## Table: band gaps for crystals of three elements

For this entry we calculated the band gaps of 12 crystals of three elements, using vdW-DF-C09 as implemented in SIESTA. We did not relax the structures again here. They come from an earlier relaxation with PBE+D3(BJ). The mean atomic mass column is taken from the formula, not from any of the runs.

| crystal | structure | band gap (eV) | mean atomic mass (u) |
|---|---|---|---|
| AuBiSe2 | P3m1 | 0.000 | 140.97 |
| MnReS4 | P-1 | 0.625 | 61.56 |
| Nb2SeS3 | P-3m1 | 0.000 | 60.16 |
| HfSnSe4 | C2/m | 0.299 | 102.18 |
| MgZnI4 | P2/m | 2.062 | 99.55 |
| Sn2SeS3 | P3m1 | 0.592 | 68.76 |
| NbPCl | P-6m2 | 0.000 | 53.11 |
| W2SeS3 | P3m1 | 0.799 | 90.47 |
| WSeS | P3m1 | 0.584 | 98.29 |
| Ti2Pt3Se10 | P-3m1 | 0.000 | 98.05 |
| WSeS | C2/m | 0.858 | 98.29 |
| Pt3Te2Se4 | C2/m | 0.000 | 128.48 |

We see no clear connection between the band gap and the mean atomic mass in these crystals.